**Computed elastic constant C12, elastic constant C33, shear modulus and band gap across crystals of four elements**

Below are 10 crystals of four elements with their elastic constant C12, elastic constant C33, shear modulus and band gap. All values were calculated in the unnamed plane-wave code at the PBEsol level.

```
crystal,C12 (GPa),C33 (GPa),shear modulus (GPa),band gap (eV)
Sr2CdSe2F2 (P-4m2),24.2,75.7,28,1.9
TiZn2PbO6 (R3),146.4,229.6,61,1.6
Al2InAsP2 (P3m1),49.5,142.9,38,1.3
YSc2GaN4 (I4/mmm),88.9,385.2,122,0.4
AlB2SbP2 (P3m1),52.2,258.5,74,0.2
TiSi8SnC10 (R3m),114.9,472.9,113,0.0
ZrNbMoC2 (R3m),103.8,423.7,128,0.0
MgGeSbN (P3m1),36.7,97.6,21,0.0
Ga4SbAs2P (P3m1),45.0,145.8,38,0.0
TiV3Al2C2 (P3m1),81.5,324.9,134,0.0
```

Most crystals with a higher shear modulus have a higher elastic constant C33 too, but the trend is not strict. The trend fails for TiV3Al2C2 and TiSi8SnC10. Although the shear modulus of TiV3Al2C2 is higher (134 GPa, against 113 GPa), its elastic constant C33 is lower, at 324.9 GPa against 472.9 GPa. Averaged over the 3 crystals that contain carbon, the shear modulus is 125 GPa. The remaining crystals average 55 GPa. The highest shear modulus in the table is that of TiV3Al2C2 (134 GPa), the lowest that of MgGeSbN (21 GPa).